The maximum atomic spin moment, mean nearest-neighbour distance, degree of spin polarisation near the Fermi level and density of crystals of two elements

The following table gives the maximum atomic spin moment, mean nearest-neighbour distance, degree of spin polarisation near the Fermi level and density of 6 crystals of two elements. Every value in it was calculated with revPBE in the unnamed plane-wave code.

```
crystal   structure  max. spin moment of an atom (μB)  mean nearest-neighbour distance (Å)  degree of spin polarisation (%)  density (g/cm³)
TiSi2      fluorite                             0.289                                 2.59                            20.45             3.23
MoO2         rutile                             1.171                                 2.02                            87.43             6.01
CrN       rock salt                             2.266                                 2.09                            75.30             5.99
Au7Mo         Im-3m                             2.661                                 2.89                            37.52            16.55
FeIr3    Cu3Au type                             2.908                                 2.72                            33.70            18.54
FeAu7         Im-3m                             3.092                                 2.85                            54.73            16.68
```

If we sort the table by mean nearest-neighbour distance, MoO2 comes at one end with 2.02 Å and Au7Mo at the other with 2.89 Å. Broadly, I see maximum atomic spin moment and mean nearest-neighbour distance rising and falling together here, in the sense that a larger maximum atomic spin moment tends to come with a larger mean nearest-neighbour distance. I would point to MoO2 and TiSi2 as a case that goes against this. Although MoO2 has the larger maximum atomic spin moment (1.171 μB, compared with 0.289 μB), its mean nearest-neighbour distance (2.02 Å) is smaller than that of TiSi2 (2.59 Å).